## Distance to the site's neighbours and substitution energy for silicon-doped crystals

The table below lists the distance to the site's neighbours and substitution energy of 17 silicon-doped crystals. All values were calculated with PET-OMat-S in UPET.

| crystal | crystal structure | defect | mean distance to neighbours (Å) | substitution energy (eV) |
|---|---|---|---|---|
| AlGa4B3N8 | Pmm2 | Si-doped, cell of 32 atoms | 1.76 | −1.42 |
| BPS4 | I-4 | Si-doped, cell of 30 atoms | 2.15 | −0.18 |
| HfAl3 | I4/mmm | Si-doped, cell of 32 atoms | 2.88 | 0.06 |
| MnRhSb | half-Heusler | Si-doped, cell of 24 atoms | 2.46 | 0.14 |
| AlIr | P3m1 | Si-doped, −3% biaxial strain in the (0001) plane, cell of 32 atoms | 2.65 | 0.50 |
| Al5Cu2 | P-1 | Si-doped, cell of 35 atoms | 2.72 | 0.54 |
| AlCu | C2/m | Si-doped, cell of 30 atoms | 2.71 | 0.68 |
| GaSb | R3m | Si-doped, −1.5% biaxial strain in the (111) plane, cell of 32 atoms | 2.63 | 0.99 |
| GaInSbAs | P3m1 | Si-doped, cell of 36 atoms | 2.56 | 1.06 |
| Cd3As2 | P4_2/nmc | Si-doped, cell of 40 atoms | 2.60 | 1.13 |
| In2BiSb | – | Si-doped, sheet, cell of 24 atoms | 2.86 | 1.24 |
| GaInCu2Se4 | I-4 | Si-doped, cell of 32 atoms | 2.37 | 1.35 |
| AlGaAsN | Pmm2 | Si-doped, cell of 32 atoms | 2.45 | 1.38 |
| GaAlAs2 | P3m1 | Si-doped, cell of 36 atoms | 2.42 | 1.42 |
| Al4As3P | R3m | Si-doped, +3% biaxial strain in the (0001) plane, cell of 32 atoms | 2.41 | 1.56 |
| Mg2InAgTe4 | I-42m | Si-doped, cell of 32 atoms | 2.62 | 1.58 |
| AlGa7N8 | Cm | Si-doped, cell of 48 atoms | 2.25 | 5.19 |

For this set of crystals, there is no clear link between the substitution energy and the distance to the site's neighbours. The crystals that contain nitrogen, 3 in all, have a mean distance to the site's neighbours of 2.15 Å, while the other crystals have a mean of 2.57 Å. Of all the crystals in the table, Si-doped HfAl3 has the largest distance to the site's neighbours, 2.88 Å, and Si-doped AlGa4B3N8 has the smallest, 1.76 Å. All defects here are neutral, and their energies are for atoms exchanged with the pure elements.